Calculations with HSE06, run in the unnamed plane-wave code, supply the formation energy and effective electron mass of the 13 crystals that contain selenium in the table.

```
crystal      structure  formation energy (eV/atom)  electron mass (mₑ)
AgBSe2           I-42d                       -0.15               0.352
Al4GeSb2Se       I-42m                       -0.33               0.169
GaCu2BSe4          I-4                       -0.43               0.153
ZnHg3Se4            Cm                       -0.44               0.035
In3AgAs2Se2      P-4m2                       -0.45               0.046
CdCu2SnSe3S         Cm                       -0.51               0.100
ZnHgSe2             Cm                       -0.57               0.073
InCuSeS             Cc                       -0.62               0.117
ZnCd2HgSe4          Cm                       -0.66               0.091
CaCu2Se2         P-3m1                       -1.04               0.154
Zn2SeO           P-4m2                       -1.06               0.150
Mg2Zn3SeS4       I-4m2                       -1.17               0.214
Y4Cu4Se3SO4       I4mm                       -2.19               0.285
```

Across the table, the formation energy and the effective electron mass appear unrelated.